Results for crystals of space group I-4m2: basal-plane lattice thermal conductivity at 300 K, minimum optical phonon frequency and Poisson's ratio

Below are 11 crystals of space group I-4m2 with their basal-plane lattice thermal conductivity at 300 K, minimum optical phonon frequency and Poisson's ratio, each calculated in VASP using PBEsol.

| crystal | basal-plane lattice thermal conductivity at 300 K (W/(m K)) | min. optical phonon at Γ (cm⁻¹) | Poisson's ratio |
|---|---|---|---|
| NbAlO4 | 16.67 | 171.01 | 0.338 |
| Al2GaP3 | 43.85 | 107.12 | 0.265 |
| Al2InP3 | 33.45 | 83.97 | 0.284 |
| Mg3SeS2 | 14.82 | 80.36 | 0.359 |
| In3P2N | 25.54 | 55.76 | 0.316 |
| Mg2Zn2CdSe5 | 7.76 | 43.90 | 0.345 |
| Cd3SeS2 | 8.92 | 40.41 | 0.370 |
| AlGa2In2Sb5 | 12.38 | 35.19 | 0.274 |
| Cd3Te2S | 4.08 | 30.45 | 0.359 |
| MgHg2S3 | 1.95 | 25.58 | 0.373 |
| Hg3TeS2 | 0.65 | 17.27 | 0.383 |

The highest Poisson's ratio belongs to Hg3TeS2 (0.383), the lowest to Al2GaP3 (0.265). Across the table, Poisson's ratios and basal-plane lattice thermal conductivities at 300 K mostly move in opposite directions. Exceptions exist, among them NbAlO4 and AlGa2In2Sb5. The Poisson's ratio of NbAlO4 is higher (0.338 versus 0.274), while its basal-plane lattice thermal conductivity at 300 K is higher (16.67 W/(m K) versus 12.38 W/(m K)). Of the crystals listed, 4 contain aluminium. Their mean Poisson's ratio is 0.290, that of the others 0.358.